Crystals that contain tellurium: calculated density, mean nearest-neighbour distance and formation energy

Here I report calculated density, mean nearest-neighbour distance and formation energy for 11 crystals that contain tellurium. All values come from PBE+D3(BJ) calculations carried out in the unnamed plane-wave code.

```
crystal         structure  density (g/cm³)  mean nearest-neighbour distance (Å)  formation energy (eV/atom)
InBi4SbTe9             Cm              7.5                                3.044                       -0.21
Bi2Sb2Te5S             Pm              7.0                                2.944                       -0.20
In2Te3               C2/m              6.6                                2.909                       -0.20
TaSnTe2S2           P-6m2              7.4                                2.883                       -0.56
BiPTe2Se              R3m              7.0                                2.864                       -0.06
NbPtTe4              P2/m              8.6                                2.734                       -0.24
BiSb3Te2Se3S           Cm              6.4                                2.714                       -0.19
Hf3Sn3Te4Se2S6         P3              6.3                                2.659                       -0.81
CdHgTeS              P3m1              6.5                                2.615                       -0.27
TiTeS               P-6m2              5.4                                2.606                       -0.90
Ga12Te9SeS2          P31m              5.2                                2.526                       -0.36
```

InBi4SbTe9 shows the largest mean nearest-neighbour distance in the table, 3.044 Å, while Ga12Te9SeS2 shows the smallest, 2.526 Å. In general, the mean nearest-neighbour distance is larger where the density is higher, although the trend is not strict. Compare NbPtTe4 and Bi2Sb2Te5S. The density of NbPtTe4 is higher (8.6 g/cm³ against 7.0 g/cm³), but its mean nearest-neighbour distance is smaller (2.734 Å against 2.944 Å), contrary to the tendency.